### Calculated net spin moment per atom and density of states near the Fermi level: crystals that contain cobalt

Each row holds one of 10 crystals that contain cobalt. The columns give net spin moment per atom and density of states near the Fermi level. The values come from calculations with PBE in FLEUR.

```
crystal,structure,net moment per atom (μB),DOS within 0.2 eV of the Fermi level (states/eV per atom)
Mn2Co3Ni3,P-4m2,1.250,1.381
Co3Pd2,I4/mmm,1.201,1.136
Co3Pd,C2/m,1.393,1.036
Al2Co5Pt,R-3m,0.880,1.014
CoPdPt,I4mm,0.883,0.958
Al5Co3Ru2,P-6m2,0.216,0.842
Ga2Co3Ag3,Pmmm,0.506,0.801
LiCoO2,P4/mmm,0.612,0.566
Al2CoAg,P4/mmm,0.158,0.483
Na2CoNiO4,P-3m1,0.127,0.366
```

Of the crystals in the table, Mn2Co3Ni3 has the highest density of states near the Fermi level, at 1.381 states/eV per atom. The lowest density of states near the Fermi level belongs to Na2CoNiO4, at 0.366 states/eV per atom. Crystals with a larger net spin moment per atom mostly have a higher density of states near the Fermi level as well. The rule has exceptions. The tendency fails for LiCoO2 and Al5Co3Ru2. The net spin moment per atom is 0.612 μB for LiCoO2 and 0.216 μB for Al5Co3Ru2. The density of states near the Fermi level is 0.566 states/eV per atom for LiCoO2 and 0.842 states/eV per atom for Al5Co3Ru2, so that of LiCoO2 is lower.